**Crystals that contain arsenic compared by minimum direct gaps**

Below are HSE06@PBE values of minimum direct gaps for 18 crystals that contain arsenic, obtained with GPAW. The calculations use structures previously relaxed with PBE. Unlike the other columns, the mean atomic mass is fixed by the formula alone.

| crystal | minimum direct gap (eV) | mean atomic mass (u) |
|---|---|---|
| Al3AsP2 (Imm2) | 2.308 | 36.3 |
| Li2TaAsO6 (R3) | 4.815 | 36.6 |
| NbGeAsO6 (P312) | 2.158 | 37.4 |
| CaLiAs (P-62m) | 2.165 | 40.6 |
| Al3GaAs2P2 (Fmm2) | 2.155 | 45.3 |
| Al3BAs4 (P-4m2) | 1.603 | 48.9 |
| AlAs (zinc blende) | 2.532 | 51.0 |
| NbPbAsO6 (P312) | 2.630 | 52.3 |
| Al5GaAs6 (P31m) | 2.081 | 54.5 |
| KNaGeAs2 (Ima2) | 1.389 | 56.9 |
| BiAsO4 (I4_1/a) | 4.247 | 58.0 |
| GaAlAs2 (P-4m2) | 1.571 | 61.6 |
| Al2InAs3 (P3m1) | 1.327 | 65.6 |
| Ga3In2As2P3 (Cm) | 1.152 | 68.2 |
| Al4Sb3As (P-43m) | 1.458 | 68.5 |
| GaInAsP (Pmm2) | 0.733 | 72.6 |
| AlIn3As2P2 (Pmm2) | 1.003 | 72.9 |
| BaPbAsI (Pmm2) | 1.388 | 136.6 |

The minimum direct gap is largest for Li2TaAsO6, at 4.815 eV, and smallest for GaInAsP, at 0.733 eV. A larger minimum direct gap tends to go with a lower mean atomic mass.

One departure: BiAsO4 exceeds Al3GaAs2P2 in minimum direct gap (4.247 eV against 2.155 eV), while its mean atomic mass of 58.0 u is higher than the 45.3 u of Al3GaAs2P2. Despite similar minimum direct gaps, 1.389 eV and 1.388 eV, the mean atomic mass of KNaGeAs2 (56.9 u) differs clearly from that of BaPbAsI (136.6 u). Averaged over the 4 crystals that contain oxygen, the minimum direct gap is 3.462 eV. The remaining crystals average 1.633 eV.